Energy above the bulk and mean nearest-neighbour distance for a set of sheets that contain tellurium

This section collects energy above the bulk and mean nearest-neighbour distance for 9 sheets that contain tellurium. The values are results of MACE-MPA-0+D3(BJ) calculations carried out with MACE 0.3.16.

| crystal | form | energy above the bulk (J/m²) | mean nearest-neighbour distance (Å) |
|---|---|---|---|
| BiSbTe3 | 3 layers | 0.50 | 3.06 |
| Bi2Sb4Te9 | 2 layers | 0.50 | 3.04 |
| Bi2Te2S | single layer | 0.42 | 3.02 |
| Bi2TeSe2 | 2 layers | 0.39 | 2.95 |
| BiAsTe2Se | 2 layers | 0.43 | 2.92 |
| InSbTe2S | 2 layers | 0.46 | 2.85 |
| CaAsTe3 | 3 layers | 0.42 | 2.71 |
| Ga5InTe5Se | single layer | 0.33 | 2.58 |
| Ga4TeSeS2 | single layer | 0.31 | 2.44 |

When the crystals are compared pairwise, the one with the larger mean nearest-neighbour distance mostly has the higher energy above the bulk too. Not every pair follows the rule. For Bi2Te2S the mean nearest-neighbour distance is 3.02 Å and for InSbTe2S it is 2.85 Å, yet the energy above the bulk of Bi2Te2S (0.42 J/m²) is lower than that of InSbTe2S (0.46 J/m²). Among the entries, 3 contain antimony. Their mean energy above the bulk is 0.49 J/m², compared with 0.38 J/m² for the rest.